# Calculated densities of states near the Fermi level for crystals of three elements

For 6 crystals of three elements, the densities of states near the Fermi level were calculated with vdW-DF using SIESTA 5.4.2, and the results are collected below. The structures used here come from an earlier relaxation with LDA. The mean atomic mass in the table is not a calculated result. It follows directly from the formula.

```json
[
  {"crystal": "CoPdSi", "structure": "P-62m", "mean atomic mass (u)": 64.48, "DOS within 0.2 eV of the Fermi level (states/eV per atom)": 0.83},
  {"crystal": "PdIrSi", "structure": "P-62m", "mean atomic mass (u)": 108.91, "DOS within 0.2 eV of the Fermi level (states/eV per atom)": 0.59},
  {"crystal": "ZrTiN2", "structure": "P4/mmm", "mean atomic mass (u)": 41.78, "DOS within 0.2 eV of the Fermi level (states/eV per atom)": 0.40},
  {"crystal": "HfVO4", "structure": "P-4m2", "mean atomic mass (u)": 48.90, "DOS within 0.2 eV of the Fermi level (states/eV per atom)": 0.26},
  {"crystal": "NiPdSi", "structure": "P-62m", "mean atomic mass (u)": 64.40, "DOS within 0.2 eV of the Fermi level (states/eV per atom)": 0.23},
  {"crystal": "PdPtSi", "structure": "P-62m", "mean atomic mass (u)": 109.86, "DOS within 0.2 eV of the Fermi level (states/eV per atom)": 0.17}
]
```

Sorting the crystals by density of states near the Fermi level does not bring any clear order into the mean atomic mass. The density of states near the Fermi level ranges from 0.17 states/eV per atom for PdPtSi up to 0.83 states/eV per atom for CoPdSi.